**Results for crystals that contain nickel: density, minimum optical phonon frequency, maximum zone-centre phonon frequency without LO shift and Young's modulus**

This table holds density, minimum optical phonon frequency, maximum zone-centre phonon frequency without LO shift and Young's modulus of 16 crystals that contain nickel, all worked out by calculation in UPET with PET-OMat-S.

```json
[
  {"crystal": "CoNiB2", "structure": "Amm2", "density (g/cm³)": 7.3, "min. optical phonon at Γ (cm⁻¹)": 227, "max. phonon at Γ, no LO shift (cm⁻¹)": 723.0, "Young's modulus (GPa)": 316.3},
  {"crystal": "Ba2VNiO6", "structure": "P4/mmm", "density (g/cm³)": 6.1, "min. optical phonon at Γ (cm⁻¹)": -390, "max. phonon at Γ, no LO shift (cm⁻¹)": 603.1, "Young's modulus (GPa)": 175.7},
  {"crystal": "NiPt4Mo2Si5", "structure": "Pm", "density (g/cm³)": 10.9, "min. optical phonon at Γ (cm⁻¹)": 49, "max. phonon at Γ, no LO shift (cm⁻¹)": 403.8, "Young's modulus (GPa)": 187.9},
  {"crystal": "Ni3Pd3Si2Ge", "structure": "P-6", "density (g/cm³)": 8.8, "min. optical phonon at Γ (cm⁻¹)": 105, "max. phonon at Γ, no LO shift (cm⁻¹)": 376.1, "Young's modulus (GPa)": 156.4},
  {"crystal": "Fe4Ni3Pt", "structure": "C2/m", "density (g/cm³)": 10.3, "min. optical phonon at Γ (cm⁻¹)": 117, "max. phonon at Γ, no LO shift (cm⁻¹)": 286.4, "Young's modulus (GPa)": 228.4},
  {"crystal": "Co3Ni2Ru", "structure": "P3m1", "density (g/cm³)": 9.5, "min. optical phonon at Γ (cm⁻¹)": 77, "max. phonon at Γ, no LO shift (cm⁻¹)": 284.4, "Young's modulus (GPa)": 249.8},
  {"crystal": "Mn2FeCoNi12", "structure": "Pmmm", "density (g/cm³)": 8.7, "min. optical phonon at Γ (cm⁻¹)": 148, "max. phonon at Γ, no LO shift (cm⁻¹)": 281.3, "Young's modulus (GPa)": 234.2},
  {"crystal": "Co3Ni3Pt", "structure": "R3m", "density (g/cm³)": 11.1, "min. optical phonon at Γ (cm⁻¹)": 51, "max. phonon at Γ, no LO shift (cm⁻¹)": 275.1, "Young's modulus (GPa)": 249.7},
  {"crystal": "MnFe2Ni7Pd2", "structure": "P4mm", "density (g/cm³)": 9.1, "min. optical phonon at Γ (cm⁻¹)": 102, "max. phonon at Γ, no LO shift (cm⁻¹)": 271.9, "Young's modulus (GPa)": 218.5},
  {"crystal": "MnNi9Pt2", "structure": "Cmmm", "density (g/cm³)": 11.4, "min. optical phonon at Γ (cm⁻¹)": 79, "max. phonon at Γ, no LO shift (cm⁻¹)": 264.4, "Young's modulus (GPa)": 221.3},
  {"crystal": "Co3Ni4Pt", "structure": "P2/m", "density (g/cm³)": 11.0, "min. optical phonon at Γ (cm⁻¹)": 122, "max. phonon at Γ, no LO shift (cm⁻¹)": 260.5, "Young's modulus (GPa)": 243.4},
  {"crystal": "NiCu2Pt", "structure": "C2/m", "density (g/cm³)": 12.6, "min. optical phonon at Γ (cm⁻¹)": 106, "max. phonon at Γ, no LO shift (cm⁻¹)": 251.8, "Young's modulus (GPa)": 181.4},
  {"crystal": "Fe2Ni3Pt3", "structure": "P4mm", "density (g/cm³)": 13.9, "min. optical phonon at Γ (cm⁻¹)": 95, "max. phonon at Γ, no LO shift (cm⁻¹)": 249.7, "Young's modulus (GPa)": 222.1},
  {"crystal": "Fe3NiPdPt", "structure": "Pmm2", "density (g/cm³)": 11.2, "min. optical phonon at Γ (cm⁻¹)": 72, "max. phonon at Γ, no LO shift (cm⁻¹)": 239.9, "Young's modulus (GPa)": 184.2},
  {"crystal": "Co2NiPt", "structure": "P4/mmm", "density (g/cm³)": 12.7, "min. optical phonon at Γ (cm⁻¹)": 130, "max. phonon at Γ, no LO shift (cm⁻¹)": 234.7, "Young's modulus (GPa)": 254.8},
  {"crystal": "NiRu", "structure": "P4/mmm", "density (g/cm³)": 10.8, "min. optical phonon at Γ (cm⁻¹)": 180, "max. phonon at Γ, no LO shift (cm⁻¹)": 230.9, "Young's modulus (GPa)": 282.4}
]
```

A higher maximum zone-centre phonon frequency without LO shift tends to go with a lower density, though not in every case. One exception: MnNi9Pt2 has a higher maximum zone-centre phonon frequency without LO shift than NiRu, 264.4 cm⁻¹ against 230.9 cm⁻¹, but a higher density, 11.4 g/cm³ against 10.8 g/cm³. A negative frequency here stands for an imaginary mode. Its presence means the structure is unstable as given.